We look at 6 point defects in crystals that contain tin in this table. The columns hold the maximum gap near the Fermi level and distance to the site's neighbours. Every value was calculated with GPAW 26.7.0 using r2SCAN.

| crystal | crystal structure | defect | max. gap near the Fermi level (eV) | mean distance to neighbours (Å) |
|---|---|---|---|---|
| SnO2 | P4_2/mnm | Zr-doped, cell of 24 atoms | 2.35 | 2.089 |
| NaSnN | P6_3mc | 12.5% Sb | 1.26 | 2.142 |
| SnC | P6_3mc | 6.25% B | 0.88 | 2.206 |
| ZnSnAs2 | I-42d | 6.25% S | 0.25 | 2.546 |
| Si7Sn | P-43m | In-doped, cell of 32 atoms | 0.28 | 2.564 |
| SiGe2Sn | I-42d | As-doped, cell of 32 atoms | 0.30 | 2.575 |

Start with the extremes. Zr-doped SnO2 has the largest maximum gap near the Fermi level in the table, at 2.35 eV. ZnSnAs2 with 6.25% S has the smallest, at 0.25 eV. Now compare maximum gap near the Fermi level and distance to the site's neighbours. Crystals with a larger maximum gap near the Fermi level mostly have a smaller distance to the site's neighbours. This is a tendency, not a strict rule. Here is a case that breaks the rule. As-doped SiGe2Sn has a maximum gap near the Fermi level of 0.30 eV, ZnSnAs2 with 6.25% S one of 0.25 eV. So the maximum gap near the Fermi level is larger for As-doped SiGe2Sn. Its distance to the site's neighbours is 2.575 Å, though, and that is larger than 2.546 Å for ZnSnAs2 with 6.25% S.